### Distance to the site's neighbours and change in volume per atom across a set of antimony-doped crystals

In SevenNet, with SevenNet-l3i5, the distance to the site's neighbours and change in volume per atom were calculated for 10 antimony-doped crystals, and the table reports the results.

| crystal | crystal structure | defect | mean distance to neighbours (Å) | change in volume (%) |
|---|---|---|---|---|
| ZnCd2S3 | P3m1 | Sb-doped, cell of 24 atoms | 2.758 | 3.33 |
| W3Si4Ge2 | C2/m | Sb-doped, cell of 27 atoms | 2.749 | 2.39 |
| Mg2AlAgTe4 | I-42m | Sb-doped, cell of 40 atoms | 2.744 | 0.20 |
| SnSeS | C2 | Sb-doped, cell of 24 atoms | 2.696 | 0.27 |
| GeSn | zinc blende | Sb-doped, cell of 32 atoms | 2.677 | 0.44 |
| CsCrS2 | R-3m | Sb-doped, cell of 28 atoms | 2.662 | 2.73 |
| MgZn2O3 | Cmc2_1 | Sb-doped, cell of 24 atoms | 2.273 | 3.96 |
| Al2NiO4 | spinel | Sb-doped, cell of 28 atoms | 2.142 | 4.82 |
| ScTaPb2O6 | Amm2 | Sb-doped, cell of 30 atoms | 2.059 | -0.12 |
| Zr2TiSiO8 | I-4m2 | Sb-doped, cell of 48 atoms | 1.917 | 0.86 |

Among these crystals, Sb-doped ZnCd2S3 has the largest distance to the site's neighbours, at 2.758 Å, while Sb-doped Zr2TiSiO8 has the smallest, at 1.917 Å. Between the change in volume per atom and the distance to the site's neighbours, no clear relation can be seen in these results. Of the entries, 4 contain oxygen, and their mean distance to the site's neighbours is 2.098 Å, compared with 2.714 Å for the remaining crystals.